Table of Young's modulus, mean nearest-neighbour distance and Poisson's ratio for crystals with the zinc-blende structure

Calculated values, PBEsol+D3 in GPAW 26.7.0: Young's modulus, mean nearest-neighbour distance and Poisson's ratio for 7 crystals with the zinc-blende structure, one row per crystal.

| crystal | Young's modulus (GPa) | mean nearest-neighbour distance (Å) | Poisson's ratio |
|---|---|---|---|
| BeSe | 131.5 | 2.21 | 0.23 |
| InN | 136.1 | 2.15 | 0.34 |
| SnC | 222.0 | 2.17 | 0.24 |
| GaP | 127.1 | 2.36 | 0.27 |
| GeC | 362.7 | 1.98 | 0.19 |
| SiC | 440.7 | 1.89 | 0.17 |
| GaAs | 105.8 | 2.45 | 0.26 |

The mean nearest-neighbour distance of GaAs, 2.45 Å, is the largest mean nearest-neighbour distance here, while that of SiC, 1.89 Å, is the smallest mean nearest-neighbour distance. Crystals with a higher Young's modulus mostly have a smaller mean nearest-neighbour distance, though not in every case.

SnC and InN do not fit the trend: Young's modulus 222.0 GPa against 136.1 GPa, yet mean nearest-neighbour distance 2.17 Å against 2.15 Å, so the mean nearest-neighbour distance of SnC is larger. In SiC 1.89 Å, GeC 1.98 Å, SnC 2.17 Å, where only one element changes down a group, the mean nearest-neighbour distance increases every time.